# Table of mean nearest-neighbour distance, minimum optical phonon frequency and bulk modulus for crystals of space group R3m

This table collects calculated mean nearest-neighbour distance, minimum optical phonon frequency and bulk modulus for 11 crystals of space group R3m. The method throughout is PET-OMat-S, and the program is UPET. Unlike the other columns, the mean atomic mass was not calculated but simply taken from the formula.

<table>
<tr><th>crystal</th><th>mean nearest-neighbour distance (Å)</th><th>min. optical phonon at Γ (cm⁻¹)</th><th>mean atomic mass (u)</th><th>bulk modulus (GPa)</th></tr>
<tr><td>AlGa2In2As5</td><td>2.52</td><td>33.3</td><td>77.07</td><td>54.8</td></tr>
<tr><td>AlGa6As4P3</td><td>2.43</td><td>36.3</td><td>59.85</td><td>66.5</td></tr>
<tr><td>Ga7P5N2</td><td>2.21</td><td>44.5</td><td>47.92</td><td>84.8</td></tr>
<tr><td>Li2CdSiGe2</td><td>2.56</td><td>49.0</td><td>49.94</td><td>46.2</td></tr>
<tr><td>V2NiPdSi2</td><td>2.39</td><td>53.3</td><td>53.86</td><td>141.0</td></tr>
<tr><td>YSc2Ga2N5</td><td>2.23</td><td>62.1</td><td>38.83</td><td>181.1</td></tr>
<tr><td>Al4AsP2N</td><td>2.22</td><td>66.8</td><td>32.35</td><td>85.9</td></tr>
<tr><td>Ga5B2N7</td><td>1.79</td><td>68.2</td><td>33.45</td><td>197.5</td></tr>
<tr><td>Co2RhRu2</td><td>2.57</td><td>82.0</td><td>84.58</td><td>209.1</td></tr>
<tr><td>ScAlGa2N4</td><td>2.12</td><td>111.2</td><td>33.43</td><td>212.2</td></tr>
<tr><td>ZrHfNi2Sn2</td><td>2.64</td><td>111.3</td><td>104.09</td><td>120.9</td></tr>
</table>

The highest bulk modulus in the table belongs to ScAlGa2N4 (212.2 GPa). The lowest bulk modulus belongs to Li2CdSiGe2 (46.2 GPa). The bulk modulus and the minimum optical phonon frequency tend to go together here. Where the bulk modulus is higher, the minimum optical phonon frequency is mostly higher as well. Ga5B2N7 and ZrHfNi2Sn2 show an exception. The bulk modulus is higher for Ga5B2N7 (197.5 GPa, against 120.9 GPa for ZrHfNi2Sn2), yet the minimum optical phonon frequency of Ga5B2N7 is lower: 68.2 cm⁻¹ against 111.3 cm⁻¹. A mean bulk modulus of 69.1 GPa is found for the 3 crystals that contain arsenic, against 149.1 GPa for all other crystals in the table.